This table holds calculated band gap, elastic constant C12, Debye temperature and elastic constant C33 for 7 crystals of space group R-3m. The method is PBEsol, and the program is VASP 6.6.1.

\begin{tabular}{lrrrr}
\hline
crystal & band gap (eV) & C12 (GPa) & elastic Debye temperature (K) & C33 (GPa) \\
\hline
Mg & 0.000 & 28 & 390 & 68 \\
GaInO2 & 0.000 & 92 & 461 & 386 \\
TaNbC2 & 0.000 & 166 & 664 & 574 \\
NiO & 0.705 & 166 & 536 & 288 \\
ScAl2InN4 & 1.446 & 130 & 788 & 492 \\
Ca2PI & 1.478 & 21 & 279 & 57 \\
Cs2HgS2O6 & 1.574 & 57 & 168 & 34 \\
\hline
\end{tabular}

A higher elastic constant C33 tends to go with a higher Debye temperature. Compare GaInO2 with NiO. With 386 GPa, GaInO2 has the higher elastic constant C33 (against 288 GPa), yet its Debye temperature of 461 K is lower than the 536 K of NiO. Of all entries, ScAl2InN4 has the highest Debye temperature (788 K) and Cs2HgS2O6 the lowest (168 K).